Energies of the first bright exciton across crystals of space group R-3

We run HSE06+BSE calculations in VASP 6.6.1 on 6 crystals of space group R-3 and collect their energies of the first bright exciton in the table below. The structures we start from come out of an earlier relaxation with HSE06, not with the method used here. We don't compute the mean atomic mass. It follows directly from the chemical formula.

| crystal | mean atomic mass (u) | first bright exciton (eV) |
|---|---|---|
| MgHfO3 | 50 | 5.86 |
| MgZrO3 | 33 | 5.22 |
| VCuO3 | 32 | 1.63 |
| InPF6 | 32 | 4.78 |
| ScInB2O6 | 28 | 5.07 |
| MgTiO3 | 24 | 4.45 |

Of all these crystals, VCuO3 shows the lowest energy of the first bright exciton at 1.63 eV, while MgHfO3 reaches 5.86 eV, the highest energy of the first bright exciton here. If we compare any two crystals, the one with the higher energy of the first bright exciton most often has the higher mean atomic mass as well. Take ScInB2O6 and VCuO3. The energy of the first bright exciton of ScInB2O6 is higher, 5.07 eV against 1.63 eV, but its mean atomic mass, 28 u, is lower than that of VCuO3, 32 u. MgTiO3 4.45 eV, MgZrO3 5.22 eV, MgHfO3 5.86 eV: we swap one element for the next one down its group, and the energy of the first bright exciton goes up at every step.